## Calculated net spin moments per atom of crystals that contain europium

None of the numbers below were measured. The net spin moments per atom of these 6 crystals that contain europium were calculated with PBEsol+U in VASP. The structures themselves were not relaxed in these calculations. That step had been done earlier with PBE. One property here is not a result of the calculations at all: the mean atomic mass follows from the formula alone.

| crystal | structure | net moment per atom (μB) | mean atomic mass (u) |
|---|---|---|---|
| Eu3CoO4 | Pm-3m | 2.83 | 72.4 |
| BaEu3O4 | Pm-3m | 2.62 | 82.2 |
| SrEu3O4 | Pm-3m | 2.62 | 75.9 |
| Eu3CdO4 | Pm-3m | 2.60 | 79.0 |
| KEuAl2Au2 | Cm | 1.19 | 106.5 |
| EuOs4Sb12 | Im-3 | 0.40 | 139.6 |

Look down the table and a trend appears: crystals whose net spin moment per atom is larger usually have a mean atomic mass that is lower. Not every crystal fits. BaEu3O4 has a net spin moment per atom of 2.62 μB and Eu3CdO4 one of 2.60 μB, so the net spin moment per atom of BaEu3O4 is larger. Yet the mean atomic mass of BaEu3O4 is higher: 82.2 u against 79.0 u.